Calculated distance to the site's neighbours and change in volume per atom of point defects in crystals that contain silicon

For 8 point defects in crystals that contain silicon, the distance to the site's neighbours and change in volume per atom were calculated with MACE-MPA-0 using MACE 0.3.16. The results are given in the table.

```
crystal     crystal structure                                                            defect  mean distance to neighbours (Å)  change in volume (%)
Ni2SiO4                spinel                                        Fe-doped, cell of 28 atoms                           2.1303                  0.99
SiO2                   rutile  F-doped, +1% biaxial strain in the (001) plane, cell of 24 atoms                           1.9693                  1.30
NiPtIr2Si4                 Pm                                                          12.5% Ga                           2.6273                  1.24
ZrCo2Si2               I4/mmm                                         W-doped, cell of 25 atoms                           2.9388                 -2.75
Ti3Si3N8                  P-6                                        Al-doped, cell of 28 atoms                           1.8753                 -0.19
TiSi                     Pnma                                                          6.25% Ge                           2.6066                  0.58
Si2GeN4                  Imma                                         C-doped, cell of 28 atoms                           1.8972                  0.99
TiSi2                    Fddd                 6.25% Sb, +2.4% biaxial strain in the (001) plane                           2.7922                  1.23
```

W-doped ZrCo2Si2 has the largest distance to the site's neighbours of all entries, 2.9388 Å, while Al-doped Ti3Si3N8 has the smallest distance to the site's neighbours, 1.8753 Å. No clear relation between the distance to the site's neighbours and the change in volume per atom is apparent in this table.